For 11 crystals of two elements, the table gives mean nearest-neighbour distance, Fermi velocity and maximum zone-centre phonon frequency without LO shift. The values come from PBEsol calculations that I run in the unnamed code. The mean atomic mass is taken from the formula, not from the calculations.

```
crystal   structure  mean nearest-neighbour distance (Å)  mean atomic mass (u)  mean Fermi velocity (×10⁵ m/s)  max. phonon at Γ, no LO shift (cm⁻¹)
In2Au     CdI2 type                               2.8176                142.20                          11.238                                   144
RhTe2     CdI2 type                               2.6352                119.37                           6.480                                   197
In3Ni          Immm                               2.6878                100.79                           8.630                                   222
YRh       CsCl type                               2.9300                 95.91                           4.911                                   145
AlAg3    Cu3Au type                               2.8420                 87.65                          12.033                                   205
Cu2Rh     CdI2 type                               2.5336                 76.67                           3.628                                   252
MgMo      CsCl type                               2.7784                 60.13                           3.789                                   313
TiCu3         Fm-3m                               2.5274                 59.63                           3.355                                   274
CuS        P4_2/mmc                               2.2662                 47.80                           6.523                                   351
MnS       rock salt                               2.4714                 43.50                           5.769                                   260
Be3Al         P-6m2                               2.3105                 13.50                           8.250                                   562
```

- The maximum zone-centre phonon frequency without LO shift ranges from 144 cm⁻¹ for In2Au up to 562 cm⁻¹ for Be3Al.
- The maximum zone-centre phonon frequency without LO shift and the mean atomic mass mostly run against each other. A higher maximum zone-centre phonon frequency without LO shift usually comes with a lower mean atomic mass.
- MgMo and MnS go against this: MgMo has the higher maximum zone-centre phonon frequency without LO shift (313 cm⁻¹ against 260 cm⁻¹), yet its mean atomic mass is higher, 60.13 u against 43.50 u.